**Table: density and Young's modulus of crystals of three elements**

Calculated density and Young's modulus for 7 crystals of three elements are tabulated here. Method: PET-OMat-S, program: UPET 0.3.1.

\begin{tabular}{lrr}
\hline
crystal & density (g/cm³) & Young's modulus (GPa) \\
\hline
InPt5Pb (P4/mmm) & 16.5 & 127.8 \\
FeCo2Te4 (C2/m) & 8.2 & 101.1 \\
MgZn2Ni (P4/mmm) & 6.1 & 84.7 \\
Al2GaN3 (I4/mmm) & 5.2 & 417.3 \\
GaAlAs2 (Pmc2\_1) & 4.3 & 97.8 \\
BPC2 (P222\_1) & 3.3 & 554.4 \\
CaYAl8 (Cmmm) & 2.8 & 41.1 \\
\hline
\end{tabular}

In this set, the density does not follow the Young's modulus in any clear way. The density ranges from 2.8 g/cm³ for CaYAl8 to 16.5 g/cm³ for InPt5Pb. Crystals that contain aluminium, 3 in all, show a mean density of 4.1 g/cm³. For the others the mean is 8.5 g/cm³.